For 11 films with (100) faces that contain oxygen, the table gives the ionisation energy, band gap and electron affinity as calculated with PBE in VASP. The geometries come from an earlier relaxation with PBEsol.

```
crystal       crystal structure                    film  ionisation energy (eV)  band gap (eV)  electron affinity (eV)
Hf3SiO8(100)               Cmmm                   9.9 Å                     6.4          1.825                    4.55
GeSnO4(100)             P-42_1m                   9.2 Å                     8.0          1.683                    6.27
ZrO2(100)              P4_2/nmc                  10.8 Å                     5.8          3.490                    2.27
InHO2(100)               Pmn2_1                   6.6 Å                     6.7          1.816                    4.88
HfGeO4(100)                Cmmm                  13.0 Å                     7.9          1.194                    6.71
HfO2(100)                Pca2_1                   7.8 Å                     7.2          4.152                    3.02
SrTiO3(100)              I4/mcm                  11.0 Å                     6.3          2.555                    3.70
TiO2(100)              P4_2/mnm                  11.5 Å                     7.6          2.114                    5.49
HfSnO4(100)                Cmmm                  13.6 Å                     7.5          1.510                    5.95
HfTiO4(100)                   –  12 Å, O at the surface                     7.2          3.491                    3.72
ZrTiO4(100)              Pmn2_1                   5.8 Å                     7.5          4.097                    3.41
```

No crystal here exceeds GeSnO4(100) in ionisation energy, and none falls below ZrO2(100). A larger electron affinity is, for the most part, accompanied by a higher ionisation energy. Compare InHO2(100) and ZrTiO4(100): the first has the larger electron affinity, 4.88 eV against 3.41 eV, but its ionisation energy is lower, 6.7 eV against 7.5 eV.